Calculated mean nearest-neighbour distance and band gap of single layers that contain sulfur

Below are the mean nearest-neighbour distance and band gap of 17 single layers that contain sulfur. All values were calculated with PW91, using GPAW.

| crystal | mean nearest-neighbour distance (Å) | band gap (eV) |
|---|---|---|
| HfSnSe3S | 2.6276 | 0.0 |
| V2Te3S | 2.5309 | 0.0 |
| ReSeS | 2.4499 | 0.0 |
| SiSnSe3S | 2.4752 | 0.2 |
| GeSnSe3S | 2.5579 | 0.3 |
| CrSBr | 2.4328 | 0.5 |
| Ge6Te5S | 2.6419 | 1.0 |
| Ge2TeS | 2.5082 | 1.1 |
| W2Te3S | 2.5772 | 1.1 |
| Ga4Te3S | 2.5293 | 1.2 |
| Mo2Se3S | 2.4765 | 1.5 |
| GaSBr | 2.4770 | 1.5 |
| Ga2TeS | 2.4581 | 1.5 |
| SnS2 | 2.5955 | 1.6 |
| W2Se3S | 2.4827 | 1.6 |
| BiSBr | 2.8538 | 1.7 |
| GeS | 2.4232 | 1.7 |

The mean nearest-neighbour distance ranges from 2.4232 Å for GeS to 2.8538 Å for BiSBr. In this table, the mean nearest-neighbour distance and the band gap show no clear relation. Compare SiSnSe3S and Mo2Se3S: mean nearest-neighbour distance 2.4752 Å and 2.4765 Å, band gap 0.2 eV and 1.5 eV. The first pair is close, the second is not.